## Crystals of the NiAs type that contain tellurium compared by density and volume per atom

The table lists the density and volume per atom of 6 crystals of the NiAs type that contain tellurium, calculated with LDA in VASP 6.6.1.

```
crystal,density (g/cm³),volume per atom (Å³)
PtTe,12.76,21.00
RhTe,10.02,19.11
PdTe,9.45,20.56
PbTe,8.45,32.89
BaTe,5.29,41.56
MgTe,5.06,24.93
```

PtTe has the highest density in the table (12.76 g/cm³), and MgTe has the lowest (5.06 g/cm³). Where the volume per atom is larger, the density is mostly lower. Compare PtTe and RhTe: the volume per atom is 21.00 Å³ against 19.11 Å³, the density 12.76 g/cm³ against 10.02 g/cm³, so PtTe combines a larger volume per atom with a density that is higher. Despite a larger volume per atom, PtTe has the higher density. Its atoms weigh 161 u on average against 115 u for RhTe, and since density is mean atomic mass over volume per atom, the heavier atoms explain the result.

LDA usually gives volumes slightly smaller than measured, and so densities slightly too high.